## Calculated minimum direct gap and mean nearest-neighbour distance for crystals of space group I-4

Here you will find 9 crystals of space group I-4, each with its minimum direct gap and mean nearest-neighbour distance as calculated in CP2K at the PBE+D3 level.

```
crystal     minimum direct gap (eV)  mean nearest-neighbour distance (Å)
AlNO4                           6.3                               1.4525
AlInCu2Se4                      0.2                               2.4428
ZnGa2S4                         2.3                               2.3068
CaCu2GeSe4                      0.2                               2.4796
Al2CuAgS4                       1.7                               2.2951
AlGaIn2N4                       0.9                               1.9818
AlPO4                           5.8                               1.5781
ZnIn2S4                         1.5                               2.3951
LiIn2AgTe4                      0.8                               2.7426
```

A larger mean nearest-neighbour distance tends to come with a smaller minimum direct gap in this table. ZnGa2S4 does not fit this tendency. Its mean nearest-neighbour distance is larger than that of AlGaIn2N4 (2.3068 Å against 1.9818 Å), yet its minimum direct gap is larger (2.3 eV against 0.9 eV).